### Band gaps for crystals of two elements

We calculated the band gaps of 13 crystals of two elements. The method was HSE06@PBE, and the program was GPAW. The results are in the table. We did not relax the structures here. That had been done earlier with PBE. We did not calculate the mean atomic mass. We read it off the chemical formula.

```
crystal	structure	band gap (eV)	mean atomic mass (u)
TlI	CsCl type	2.37	165.64
LaCl3	P6_3/m	6.55	61.31
KBr	rock salt	5.41	59.50
GaP	Pa-3	0.77	50.35
RuP4	P-1	1.90	44.99
BeSe	P4_2/mnm	3.77	43.99
Si7Sn	Pm	0.70	39.41
Si3Ge	P3m1	0.97	39.22
Si9Ge	I-4	1.15	32.54
LiP5	Pna2_1	2.04	26.97
SiO2	I4_1/amd	7.86	20.03
NaC	I4_1/acd	4.61	17.50
CO2	Fd-3m	5.88	14.67
```

In these crystals, the mean atomic mass did not follow the band gap in any clear way. Of all the crystals, SiO2 reached the largest band gap: 7.86 eV. Si7Sn had the smallest band gap: 0.70 eV. The 3 crystals that contain phosphorus had a mean band gap of 1.57 eV. The others averaged 3.93 eV.